Computed elastic constant C11, Debye temperature, minimum direct gap and bulk modulus of selected crystals of space group P-3m1

This file covers 10 crystals of space group P-3m1. Their elastic constant C11, Debye temperature, minimum direct gap and bulk modulus are results of calculations with r2SCAN in the unnamed plane-wave code, not measured values.

| crystal | C11 (GPa) | elastic Debye temperature (K) | minimum direct gap (eV) | bulk modulus (GPa) |
|---|---|---|---|---|
| Sc5InN6 | 428.0 | 786.23 | 1.651 | 208.96 |
| Ga2InN3 | 413.0 | 606.89 | 1.880 | 218.75 |
| YIn2N3 | 334.6 | 501.80 | 1.387 | 176.75 |
| Y2InN3 | 331.3 | 527.79 | 2.361 | 172.37 |
| AlGaCu2O4 | 286.1 | 556.25 | 2.648 | 181.55 |
| ScAlCu2O4 | 239.9 | 526.40 | 2.454 | 163.60 |
| ScInN2 | 228.3 | 472.57 | 1.426 | 159.58 |
| BaCd2P2 | 108.2 | 282.34 | 1.220 | 56.08 |
| Mg3Sb2 | 81.9 | 245.09 | 1.778 | 46.06 |
| Mg3Bi2 | 70.8 | 187.15 | 0.415 | 40.91 |

A higher bulk modulus goes, for most of the crystals, with a higher elastic constant C11. The tendency does not hold for Ga2InN3 and Sc5InN6. Although the bulk modulus of Ga2InN3 is higher (218.75 GPa compared with 208.96 GPa), its elastic constant C11, 413.0 GPa, is lower than that of Sc5InN6, 428.0 GPa.